For 9 crystals that contain cadmium, the effective hole mass and volume per atom were calculated at the PBEsol level using VASP. The results are collected in the following table.

| crystal | structure | hole mass (mₑ) | volume per atom (Å³) |
|---|---|---|---|
| Mg7CdTe2Se2S4 | Pm | 0.5 | 26.1 |
| MgCdHgTe3 | C222 | 0.2 | 34.1 |
| Zn2Cd2Ge3SnO12 | R3 | 3.1 | 11.0 |
| MgZnCd2Te4 | Amm2 | 0.2 | 32.4 |
| Mg2ZnCdHg2Te6 | Pmm2 | 0.2 | 33.0 |
| Mg2Cd3Te5 | R3m | 0.2 | 33.9 |
| Mg2Zn5CdO8 | Cm | 0.7 | 12.4 |
| CsYCdN2 | P222 | 1.2 | 25.1 |
| CaY4CdSe8 | F-43m | 0.5 | 28.9 |

A larger volume per atom mostly goes with a smaller effective hole mass in this table. Compare CsYCdN2 and Mg2Zn5CdO8: the volume per atom is 25.1 Å³ for CsYCdN2 and 12.4 Å³ for Mg2Zn5CdO8, so CsYCdN2 has the larger volume per atom. Its effective hole mass, however, is larger: 1.2 mₑ against 0.7 mₑ. The largest volume per atom in the table belongs to MgCdHgTe3, with 34.1 Å³. The smallest belongs to Zn2Cd2Ge3SnO12, with 11.0 Å³. Averaged over the 5 crystals that contain tellurium, the volume per atom is 31.9 Å³, compared with 19.4 Å³ for the remaining crystals.